# Minimum direct gaps of crystals of space group R3

The table lists the minimum direct gaps of 12 crystals of space group R3, calculated with rSCAN in GPAW. Before these calculations, the structures were relaxed with a different method, PBE. The mean atomic mass in the table is not a result of the calculations but follows directly from the chemical formula.

| crystal | mean atomic mass (u) | minimum direct gap (eV) |
|---|---|---|
| Sc3AlO6 | 26 | 4.9 |
| ScIn3O6 | 49 | 2.6 |
| GaIn3O6 | 51 | 1.8 |
| Li2TaNbS6 | 48 | 1.1 |
| KLiTa2O6 | 50 | 3.1 |
| AlIn3O6 | 47 | 2.2 |
| AlGa3O6 | 33 | 3.8 |
| AlBi3O6 | 75 | 2.8 |
| Mg2TiSiO6 | 22 | 3.9 |
| AlGa2InO6 | 38 | 3.1 |
| Al2GaInO6 | 33 | 3.8 |
| ScAl2GaO6 | 26 | 5.2 |

As a rule, a higher mean atomic mass goes with a smaller minimum direct gap, though the pattern is not strict. One counterexample is AlBi3O6, whose mean atomic mass of 75 u is higher than that of Li2TaNbS6 (48 u), although its minimum direct gap, 2.8 eV, is larger than the 1.1 eV of Li2TaNbS6. The largest minimum direct gap in the table belongs to ScAl2GaO6 (5.2 eV), the smallest to Li2TaNbS6 (1.1 eV).